# Films with (110) faces and their calculated mean nearest-neighbour distance and surface energy

For 6 films with (110) faces, the mean nearest-neighbour distance and surface energy were obtained from PET-OMat-S calculations in UPET 0.3.1 and are collected in the following table.

| crystal | crystal structure | film | mean nearest-neighbour distance (Å) | surface energy (J/m²) |
|---|---|---|---|---|
| Zr2CN(110) | P4/mmm | 7.0 Å | 2.2847 | 1.356 |
| CoCu3(110) | Fm-3m | 8.1 Å | 2.4672 | 1.599 |
| Al2CoRu(110) | Heusler | 8.3 Å | 2.5124 | 2.152 |
| LaNiBi(110) | half-Heusler | 7.0 Å | 2.7420 | 0.826 |
| PbSnS2(110) | P4/mmm | 8.7 Å | 2.8585 | 0.217 |
| Sr2SeS(110) | P4/mmm | 6.2 Å | 3.0081 | 0.338 |

The surface energy ranges from 0.217 J/m² for PbSnS2(110) to 2.152 J/m² for Al2CoRu(110). Crystals with a larger mean nearest-neighbour distance tend to have a lower surface energy. Contrary to this tendency, Al2CoRu(110) has a larger mean nearest-neighbour distance than Zr2CN(110) (2.5124 Å against 2.2847 Å), while its surface energy is higher (2.152 J/m² against 1.356 J/m²).